Exercise: comparing formation energy, volume per atom and density across crystals that contain copper

The values in the table are not measured but calculated: formation energy, volume per atom and density for 20 crystals that contain copper, obtained with PBE in GPAW 26.7.0. The mean atomic mass in the table is simply derived from the formula of each crystal.

| crystal | mean atomic mass (u) | formation energy (eV/atom) | volume per atom (Å³) | density (g/cm³) |
|---|---|---|---|---|
| Cu3Pt2Ir (P3m1) | 128.84 | 0.01 | 13.928 | 15.361 |
| AlCuPt2 (I-4m2) | 120.17 | -0.53 | 14.426 | 13.833 |
| CuAu3Sn4 (P-3m1) | 141.16 | -0.16 | 22.622 | 10.361 |
| InCu4Au3Sn4 (P4mm) | 119.56 | -0.06 | 19.532 | 10.165 |
| Cu2AgPd3Sn2 (Pm) | 98.96 | -0.25 | 16.351 | 10.050 |
| TiTaCu2 (Pmm2) | 88.98 | 0.17 | 15.060 | 9.811 |
| Ni3Cu2AgSn2 (Pmm2) | 81.06 | -0.03 | 14.480 | 9.296 |
| Sc3CuRu2 (P-3m1) | 66.76 | -0.49 | 16.672 | 6.649 |
| YCu2SiGe (I4mm) | 63.34 | -0.55 | 16.513 | 6.370 |
| TiCu (R-3m) | 55.71 | 0.10 | 14.610 | 6.332 |
| AlCuTe2 (R-3m) | 86.43 | -0.15 | 22.706 | 6.321 |
| BeCuAs (P6_3/mmc) | 49.16 | 0.19 | 14.422 | 5.660 |
| SrCu2O2 (I4_1/amd) | 49.34 | -1.35 | 15.196 | 5.392 |
| Li2CuGe (F-43m) | 37.51 | -0.32 | 13.451 | 4.631 |
| Cu2SnS3 (Cc) | 57.00 | -0.34 | 20.694 | 4.574 |
| CuAgGeS3 (Cm) | 56.70 | -0.27 | 20.914 | 4.502 |
| TiAl8CuRh2 (Cmmm) | 44.42 | -0.35 | 17.804 | 4.143 |
| Cu3PO4F3 (R3) | 31.15 | -1.32 | 15.108 | 3.423 |
| NaCuH2O2 (Pccm) | 20.09 | -0.84 | 9.809 | 3.401 |
| NaCuCl2 (P3m1) | 39.36 | -1.07 | 24.351 | 2.684 |

The volume per atom ranges from 9.809 Å³ for NaCuH2O2 up to 24.351 Å³ for NaCuCl2. In this table, the mean atomic mass and the volume per atom show no clear relation.

TiCu and CuAgGeS3 have nearly the same mean atomic mass (55.71 u and 56.70 u), but clearly different volumes per atom (14.610 Å³ and 20.914 Å³). Of the crystals in the table, 3 contain oxygen. Their mean volume per atom is 13.371 Å³, compared with 17.561 Å³ for all the others.